The table lists Fermi velocity, density of states near the Fermi level, lattice parameter a and formation energy for 8 crystals of space group P3m1. All values were calculated with LAK in VASP 6.6.1.

| crystal | mean Fermi velocity (×10⁵ m/s) | DOS within 0.2 eV of the Fermi level (states/eV per atom) | a (Å) | formation energy (eV/atom) |
|---|---|---|---|---|
| TaWC | 6.9 | 0.32 | 3.108 | -0.3500 |
| TaWGe | 5.5 | 0.43 | 3.243 | 0.3755 |
| AlWCN | 4.1 | 0.23 | 3.129 | -0.3012 |
| TaWN | 6.0 | 0.59 | 3.036 | -0.2849 |
| InAuSb2 | 5.6 | 0.62 | 4.468 | -0.0658 |
| AlWCO | 3.0 | 0.43 | 3.018 | -0.7646 |
| AlWAsC | 6.1 | 0.56 | 3.644 | 0.3352 |
| SiPb3 | 3.8 | 0.34 | 4.732 | 0.3651 |

For these crystals, the Fermi velocity and the density of states near the Fermi level appear unrelated.

Not all of these crystals are known to be makeable. The calculations do not settle this, and some exist only on paper.